Below are lattice parameter a and Fermi velocity for 7 crystals of space group I4/mmm that contain germanium. Every value comes from rev-vdW-DF2 calculations done in VASP 6.6.1.

| crystal | a (Å) | mean Fermi velocity (×10⁵ m/s) |
|---|---|---|
| TaNiGe2 | 3.77 | 2.76 |
| WGe2 | 3.33 | 4.62 |
| Pt2Ge | 3.98 | 10.12 |
| CaGe2 | 4.21 | 5.72 |
| SiGe2 | 3.26 | 11.02 |
| Ge2C | 2.90 | 8.70 |
| TiGe3 | 3.86 | 4.68 |

For this set, lattice parameter a shows no obvious dependence on Fermi velocity. Looking down the lattice parameter a column, the values run from 2.90 Å for Ge2C to 4.21 Å for CaGe2.